The table lists the elastic constant C13 and volume per atom of 12 crystals of space group P-6m2 that contain nitrogen, calculated with MACE-MPA-0 in MACE 0.3.16. The mean atomic mass in the table is fixed by the formula of each crystal, so no calculation is needed for it.

```
crystal,mean atomic mass (u),C13 (GPa),volume per atom (Å³)
ScNbBr2N2,54.28,30,18.783
ScTi4AlN2,36.43,65,14.176
Ti2BrN,47.41,64,13.872
MgSnN2,42.76,80,13.155
Ti4CrAlN2,37.31,77,12.849
ScAlFe4N2,40.42,113,10.939
TiNb2N3,45.95,193,10.566
Nb2VCN2,46.13,192,10.449
TaMo3N4,65.60,254,10.288
TaCrMo2N4,60.11,247,9.948
NbCrMo2N4,49.10,240,9.893
VCrMo2N4,43.86,230,9.297
```

The volume per atom mostly runs against the elastic constant C13: crystals with a higher elastic constant C13 generally show a smaller volume per atom. An exception can be seen in TaMo3N4 and VCrMo2N4. With an elastic constant C13 of 254 GPa against 230 GPa, TaMo3N4 has the higher elastic constant C13, and still its volume per atom is larger: 10.288 Å³ against 9.297 Å³ for VCrMo2N4. With 254 GPa, the elastic constant C13 of TaMo3N4 is the highest in the table. The elastic constant C13 of ScNbBr2N2, 30 GPa, is the lowest. Going down the group in the series VCrMo2N4 230 GPa, NbCrMo2N4 240 GPa, TaCrMo2N4 247 GPa, the elastic constant C13 rises without interruption.